The band gap and volume per atom given here for 17 crystals that contain hydrogen are results of WC calculations run in GPAW.

| crystal | structure | band gap (eV) | volume per atom (Å³) |
|---|---|---|---|
| SrAsH | R3m | 0.475 | 21.4 |
| SrPH | R3m | 0.631 | 20.0 |
| SrGaGeH | P3m1 | 0.418 | 18.8 |
| LaH2F | P6/mmm | 2.400 | 17.2 |
| KPTeH2O3 | Cm | 2.988 | 16.5 |
| BaNaPdH3 | P6_3/mmc | 1.379 | 15.7 |
| KPH2SeO3 | Cm | 3.874 | 15.0 |
| Ba2NaLiPd2H6 | P-3m1 | 1.244 | 14.9 |
| KPH2SO3 | Cm | 4.612 | 14.4 |
| AgHF2 | R-3m | 1.482 | 13.9 |
| NaH | rock salt | 3.659 | 13.8 |
| LuH2 | fluorite | 0.000 | 10.1 |
| MgH2 | rutile | 3.525 | 10.0 |
| ScH2 | fluorite | 0.000 | 8.8 |
| LiH | rock salt | 2.825 | 8.1 |
| VH | rock salt | 0.000 | 7.5 |
| Mg2FeH6 | Fm-3m | 1.815 | 7.1 |

The table shows no clear relation between the band gap and the volume per atom. The values of volume per atom span from 21.4 Å³ for SrAsH down to 7.1 Å³ for Mg2FeH6. Crystals that contain strontium, 3 in number, have a mean volume per atom of 20.1 Å³, while the rest average 12.4 Å³.

The band gaps from WC usually fall below the measured band gaps. A calculated result does not prove that a crystal can be made. Some of the crystals in this set exist only on paper.